Each row of the table is one of 7 nitrogen interstitials in crystals that contain carbon, and the columns give the density of states near the Fermi level, maximum shift of a host atom and defect formation energy. All values come from calculations with PBE, run in the unnamed code.

| crystal | crystal structure | defect | DOS within 0.4 eV of the Fermi level (states/eV per atom) | max. shift of a host atom (Å) | defect formation energy (eV) |
|---|---|---|---|---|---|
| NbMo2CN2 | P3m1 | N interstitial, cell of 25 atoms | 0.318 | 0.517 | 3.6 |
| Zr4CN3 | Pmmm | N interstitial, cell of 33 atoms | 0.282 | 0.209 | 2.7 |
| Zr3CN2 | C2/m | N interstitial, cell of 25 atoms | 0.271 | 0.201 | 2.5 |
| Ta6C2N | P312 | N interstitial, cell of 28 atoms | 0.375 | 0.104 | -0.4 |
| MoC | WC type | N interstitial, cell of 37 atoms | 0.228 | 0.612 | 3.5 |
| Zr3CN | R3c | N interstitial, cell of 31 atoms | 0.511 | 0.137 | -3.3 |
| Zr2CN | P4/mmm | N interstitial, cell of 33 atoms | 0.248 | 0.213 | 2.9 |

Of all crystals in the table, the N interstitial in Zr3CN has the highest density of states near the Fermi level (0.511 states/eV per atom) and the N interstitial in MoC the lowest (0.228 states/eV per atom). Crystals with a higher density of states near the Fermi level mostly have a smaller maximum shift of a host atom, though not in every case. The N interstitial in NbMo2CN2 and the N interstitial in Zr3CN2 go against this tendency. The density of states near the Fermi level of the N interstitial in NbMo2CN2 (0.318 states/eV per atom) is higher than that of the N interstitial in Zr3CN2 (0.271 states/eV per atom), yet its maximum shift of a host atom (0.517 Å) is larger than the maximum shift of a host atom of the N interstitial in Zr3CN2 (0.201 Å).